### A table of crystals of space group I-4 and their density, elastic constant C33, formation energy and mean nearest-neighbour distance

Here we look at 11 crystals of space group I-4. For each one, the table gives the density, elastic constant C33, formation energy and mean nearest-neighbour distance, calculated with MACE-MPA-0 using MACE.

```
crystal      density (g/cm³)  C33 (GPa)  formation energy (eV/atom)  mean nearest-neighbour distance (Å)
TiSi5N8                  3.5        314                      -1.022                               1.7597
ScTaSi2O8                5.8        269                      -3.033                               1.7395
LaScTaNbO8               6.3        165                      -3.229                               1.9733
YAlIn2N4                 5.5        156                      -0.661                               2.0348
AlAg2BS4                 4.2         85                      -0.488                               2.1488
MgHgGe2As4               5.3         59                      -0.106                               2.5278
AlCdCuHgSe4              5.7         58                      -0.527                               2.5060
MgZnGe2Sb4               4.9         53                      -0.009                               2.6962
CaCu2SnSe4               4.7         52                      -0.628                               2.5194
GaCuBSe4                 5.2         52                      -0.269                               2.2023
Li2CdSiTe4               4.4         32                      -0.549                               2.6466
```

As a general tendency, the elastic constant C33 is lower where the mean nearest-neighbour distance is larger. MgHgGe2As4 and GaCuBSe4 go against this. With 2.5278 Å, MgHgGe2As4 has the larger mean nearest-neighbour distance (for GaCuBSe4 it is 2.2023 Å), but the elastic constant C33 of MgHgGe2As4, 59 GPa, is higher than that of GaCuBSe4, 52 GPa. Of all the crystals in the table, TiSi5N8 has the highest elastic constant C33, 314 GPa, and Li2CdSiTe4 has the lowest, 32 GPa.